# Computed formation energy, mean nearest-neighbour distance, transverse speed of sound and elastic constant C11 for crystals of space group I-4m2 that contain oxygen

Using SevenNet 0.13.0 with SevenNet-l3i5, the formation energy, mean nearest-neighbour distance, transverse speed of sound and elastic constant C11 were computed for 7 crystals of space group I-4m2 that contain oxygen. The table below summarises the results.

| crystal | formation energy (eV/atom) | mean nearest-neighbour distance (Å) | transverse speed of sound (km/s) | C11 (GPa) |
|---|---|---|---|---|
| ScTaSi2O8 | −2.9352 | 1.7132 | 4.33 | 402.19 |
| YTaSi2O8 | −2.9386 | 1.7325 | 4.02 | 378.78 |
| LaTaSi2O8 | −2.8389 | 1.7522 | 3.25 | 302.91 |
| Zr2TiSiO8 | −3.1014 | 1.8009 | 3.83 | 327.80 |
| ZrHfGe2O8 | −2.5469 | 1.8268 | 3.65 | 344.58 |
| Hf2SiSnO8 | −2.7457 | 1.8564 | 3.07 | 330.82 |
| HfNbO4 | −2.9299 | 2.0650 | 2.08 | 260.25 |

The transverse speed of sound and the elastic constant C11 generally rose together: a higher transverse speed of sound mostly went with a higher elastic constant C11. Compared with Hf2SiSnO8, LaTaSi2O8 had a higher transverse speed of sound, 3.25 km/s against 3.07 km/s, and yet a lower elastic constant C11, 302.91 GPa against 330.82 GPa, contrary to the tendency. Along the series ScTaSi2O8 402.19 GPa, YTaSi2O8 378.78 GPa, LaTaSi2O8 302.91 GPa, where one element was exchanged for its heavier neighbour in the group, the elastic constant C11 fell throughout. For the 3 crystals in the table that contain tantalum, the elastic constant C11 averaged 361.29 GPa. The remaining crystals averaged 315.86 GPa.